The table lists the minimum optical phonon frequency and band gap of 6 crystals that contain bismuth, calculated with LDA in VASP 6.6.1. Mean atomic mass: computed from the formula, independent of the calculations.

```
crystal	structure	mean atomic mass (u)	min. optical phonon at Γ (cm⁻¹)	band gap (eV)
NaBiF4	R-3m	51.3	87	4.440
TiCo2Bi	Heusler	93.7	-91	0.000
GaInBiAs	P3m1	117.1	28	0.000
BaCa2Bi2	P-3m1	127.1	56	1.004
GeBi2Te4	R-3m	143.0	33	0.344
BaPb2Bi2	P-3m1	193.9	28	0.000
```

A larger band gap mostly goes with a higher minimum optical phonon frequency in these crystals. The table reports imaginary phonon frequencies as negative values. A structure with at least one imaginary frequency is not stable in this form.